**Table of distance to the site's neighbours, change in volume per atom and substitution energy for point defects in crystals that contain silicon**

The table lists the distance to the site's neighbours, change in volume per atom and substitution energy of 6 point defects in crystals that contain silicon, calculated with PET-OMat-S in UPET 0.3.1.

| crystal | crystal structure | defect | mean distance to neighbours (Å) | change in volume (%) | substitution energy (eV) |
|---|---|---|---|---|---|
| SrAlSi | P-6m2 | Bi-doped, cell of 24 atoms | 2.7230 | 3.283 | 0.8 |
| Ti2SiGe | Pmmm | As-doped, cell of 32 atoms | 2.8770 | 1.160 | -0.3 |
| HfSi2 | Cmcm | Ge-doped, cell of 30 atoms | 2.7307 | 0.414 | 0.1 |
| SiGe9 | I-4m2 | Al-doped, cell of 30 atoms | 2.4860 | 0.073 | 0.3 |
| Si5C | I-4m2 | N-doped, cell of 30 atoms | 2.0750 | -0.108 | -0.5 |
| Sc4Ir7Si6 | Im-3m | Ti-doped, cell of 34 atoms | 2.8417 | -0.712 | 0.7 |

Among the listed crystals, the distance to the site's neighbours is largest for As-doped Ti2SiGe (2.8770 Å) and smallest for N-doped Si5C (2.0750 Å). Within this table, the distance to the site's neighbours cannot be inferred from the change in volume per atom. The two show no clear trend. The pure elements serve as the reference for exchanged atoms, and all defects are neutral.